**Table of distance to the site's neighbours and change in volume per atom for point defects in crystals that contain germanium**

This page collects the distance to the site's neighbours and change in volume per atom of 17 point defects in crystals that contain germanium, as calculated with PBEsol in Quantum ESPRESSO.

```
crystal	crystal structure	defect	mean distance to neighbours (Å)	change in volume (%)
SiGe7	C2/m	7.14% Sb	2.6554	4.05
ZnGeN2	R3m	Au-doped, cell of 28 atoms	2.1751	1.96
TlAgGeF6	F-43m	B-doped, cell of 36 atoms	1.6434	-5.67
Tl2CdGeTe4	I-42m	25% Pb	3.4426	-2.27
Si2GeN4	Pm	Se-doped, cell of 28 atoms	2.2822	5.04
CdGeO3	R-3	25% Sb	2.6147	7.62
Pd2Pt2Si3Ge	Pm	25% Au	2.7367	1.62
Si5Ge2	R-3m	25% Ga	2.4242	0.21
SiGeSn2	R3m	Ga-doped, cell of 28 atoms	2.4457	-2.25
Nb3Ge	Pm-3n	25% Sb	2.9282	2.11
Si5GeSn2	Cm	20% Al	2.5271	1.84
Ti2SiGe	P-6m2	25% As	2.5774	-0.01
SiGe2SnO8	Imm2	25% B	1.9175	0.32
GeSnTeSe	Pmm2	12.5% Cu, −0.75% biaxial strain in the (001) plane	2.6357	-0.23
Si2GeSn	R3m	As-doped, cell of 28 atoms	2.4295	-1.24
GeSn	Pm	25% P	2.5155	-2.20
TaSiGe	P3_212	16.7% Al	2.7438	0.82
```

The distance to the site's neighbours ranges from 1.6434 Å for B-doped TlAgGeF6 up to 3.4426 Å for Tl2CdGeTe4 with 25% Pb. We see no consistent pattern between the distance to the site's neighbours and the change in volume per atom among these entries. The distance to the site's neighbours of CdGeO3 with 25% Sb and of GeSnTeSe with 12.5% Cu is nearly identical, at 2.6147 Å and 2.6357 Å, yet the change in volume per atom is 7.62 % for CdGeO3 with 25% Sb and -0.23 % for GeSnTeSe with 12.5% Cu.